Using VASP with PBEsol, the density of states near the Fermi level, defect formation energy and maximum shift of a host atom were calculated for 8 point defects in crystals that contain molybdenum, and the results are collected below.

```
crystal      crystal structure                                                           defect  DOS within 0.4 eV of the Fermi level (states/eV per atom)  defect formation energy (eV)  max. shift of a host atom (Å)
WMoSiC                    P3m1                                 C interstitial, cell of 37 atoms                                                      0.397                          1.54                            0.1
HfTiMo2Si4                  Pm                                 N interstitial, cell of 33 atoms                                                      0.550                          0.20                            0.4
NbWMoSi6                  Fmm2  Si vacancy (next to 1 Mo, 1 Nb, 5 Si and 3 W), cell of 26 atoms                                                      0.387                          3.29                            0.1
TiMo3CN3                  P3m1                        N vacancy (site 2 of 3), cell of 31 atoms                                                      0.386                          3.23                            0.1
W2Mo2Si5Ge3                 Pm      Ge-on-Mo antisite (next to 3 Ge and 7 Si), cell of 24 atoms                                                      0.312                          5.12                            0.1
HfMoN2                     P-6                Mo-on-Hf antisite (6-fold site), cell of 36 atoms                                                      0.304                          3.48                            0.1
Ti2NbMoN4                 P3m1                Nb-on-Ti antisite (site 1 of 2), cell of 32 atoms                                                      0.500                          0.65                            0.0
TiNi4Mo                  F-43m                              Mo-on-Ti antisite, cell of 24 atoms                                                      1.390                          0.60                            0.1
```

Among the crystals listed, the Mo-on-Ti antisite in TiNi4Mo has the highest density of states near the Fermi level (1.390 states/eV per atom) and the Mo-on-Hf antisite in HfMoN2 the lowest (0.304 states/eV per atom). The table shows density of states near the Fermi level and defect formation energy moving in opposite directions: where the density of states near the Fermi level is higher, the defect formation energy is mostly lower. The tendency does not hold for the Si vacancy in NbWMoSi6 and the N vacancy in TiMo3CN3. Although the Si vacancy in NbWMoSi6 has a higher density of states near the Fermi level (0.387 states/eV per atom, against 0.386 states/eV per atom for the N vacancy in TiMo3CN3), its defect formation energy of 3.29 eV is higher than the 3.23 eV of the N vacancy in TiMo3CN3.

Only neutral defects are treated here, and the energies assume exchange of atoms with the pure elements.